## Calculated distance to the site's neighbours and change in volume per atom for point defects in crystals that contain aluminium

Below are distance to the site's neighbours and change in volume per atom for 10 point defects in crystals that contain aluminium. All numbers come from PBE+D3(BJ) calculations run in Quantum ESPRESSO.

| crystal | crystal structure | defect | mean distance to neighbours (Å) | change in volume (%) |
|---|---|---|---|---|
| Al2AsP | P-4m2 | 25% S | 2.4334 | -0.607 |
| Al4TeSeS2 | P3m1 | Hg-doped, cell of 32 atoms | 2.6469 | -0.659 |
| AlAs | rock salt | 12.5% Zn | 2.6300 | 0.046 |
| AlBPN | P-6m2 | O-doped, cell of 48 atoms | 1.8642 | -1.763 |
| AlBN2 | Cm | Hg-doped, cell of 36 atoms | 2.1636 | 2.236 |
| Al2PN | R3m | 25% O | 2.1892 | 3.408 |
| AlGa3Sb4 | P-43m | 25% Ge | 2.4741 | -4.984 |
| AlInAs2 | P-4m2 | 25% Si | 2.5254 | -0.556 |
| Al2SeS | P-6m2 | As-doped, cell of 32 atoms | 2.4091 | -0.712 |
| AlN | wurtzite | 25% C, −0.5% biaxial strain in the (0001) plane | 1.9943 | 4.226 |

Between AlGa3Sb4 with 25% Ge (-4.984 %) and AlN with 25% C (4.226 %) lies the whole spread of change in volume per atom in this table. For these entries, change in volume per atom and distance to the site's neighbours appear unrelated. The 4 crystals that contain nitrogen have a mean change in volume per atom of 2.027 %. The others average -1.245 %.